Calculations with PBEsol in the unnamed plane-wave code were carried out for 9 crystals that contain strontium, and the resulting maximum zone-centre phonon frequency without LO shift and minimum optical phonon frequency are tabulated below.

| crystal | structure | max. phonon at Γ, no LO shift (cm⁻¹) | min. optical phonon at Γ (cm⁻¹) |
|---|---|---|---|
| Sr2ZrSnO6 | Fm-3m | 829.23 | −169 |
| BaSrZr2O6 | R3m | 819.09 | −142 |
| Sr2ScRuO6 | Fm-3m | 818.56 | −123 |
| SrSc2NbO6 | R32 | 732.79 | −243 |
| Sr2ZrNbO6 | P4/mmm | 721.58 | −34 |
| SrReTeO6 | P312 | 702.86 | −119 |
| SrPt6B2 | P6/mmm | 647.27 | 85 |
| SrMg2O3 | Immm | 557.34 | 104 |
| SrCuGe3 | I4mm | 222.71 | 95 |

A tendency can be seen in the table: where the maximum zone-centre phonon frequency without LO shift is higher, the minimum optical phonon frequency is usually lower. The trend does not hold for BaSrZr2O6 and SrSc2NbO6: although BaSrZr2O6 has the higher maximum zone-centre phonon frequency without LO shift of the two (819.09 cm⁻¹ against 732.79 cm⁻¹), its minimum optical phonon frequency of −142 cm⁻¹ is higher than the −243 cm⁻¹ of SrSc2NbO6. A similar maximum zone-centre phonon frequency without LO shift does not guarantee a similar minimum optical phonon frequency. For SrSc2NbO6 and Sr2ZrNbO6, the maximum zone-centre phonon frequency without LO shift is 732.79 cm⁻¹ and 721.58 cm⁻¹, but the minimum optical phonon frequency is −243 cm⁻¹ and −34 cm⁻¹. Each negative frequency in the table is taken to represent an imaginary mode, and it follows that the structure is not stable in this form.